Table of mean nearest-neighbour distance and surface energy for films that contain gallium

The following 8 films that contain gallium were calculated with PET-MAD-S 1.6+D3(BJ), using UPET 0.3.1. For each crystal the table shows the mean nearest-neighbour distance and surface energy.

| crystal | crystal structure | film | mean nearest-neighbour distance (Å) | surface energy (J/m²) |
|---|---|---|---|---|
| GaP(110) | zinc blende | 15.4 Å | 2.333 | 1.0 |
| BaGa2As2(010) | P2_1/c | 20.2 Å | 2.606 | 1.0 |
| AgGaS2(110) | I-42d | 6.1 Å | 2.279 | 0.6 |
| Al2Ga3SbAs3N3(10-10) | P31m | 5.1 Å | 2.068 | 0.5 |
| Ga2S3(11-20) | R-3c | 12.4 Å | 2.260 | 0.4 |
| AlGa4As5(11-20) | R3m | 6.0 Å | 2.431 | 0.9 |
| GaIn5P6(10-10) | P31m | 12.5 Å | 2.459 | 0.8 |
| Ga3As2P(10-10) | P6_3mc | 10.2 Å | 2.371 | 0.8 |

The mean nearest-neighbour distance and the surface energy tend to go together in this table: a larger mean nearest-neighbour distance usually comes with a higher surface energy. The trend does not hold for GaIn5P6(10-10) and GaP(110). The mean nearest-neighbour distance is 2.459 Å for GaIn5P6(10-10) and 2.333 Å for GaP(110), while the surface energy is 0.8 J/m² and 1.0 J/m² respectively, so the surface energy of GaIn5P6(10-10) is lower.